The 6 crystals of three elements in the following table are characterised by their volume per atom and band gap, each value being the result of a calculation with PBE+D4 in CP2K.

```
crystal         structure  volume per atom (Å³)  band gap (eV)
Cu2IN                  C2                20.033            0.0
Hg2BrN                R3m                24.430            0.0
LiGaO2               P3m1                10.970            0.7
GaInP2              P-4m2                22.844            0.9
MgZnO2              P-4m2                12.223            1.8
BaLiCl3  cubic perovskite                22.858            4.3
```

In this table the volume per atom does not follow the band gap in any evident manner.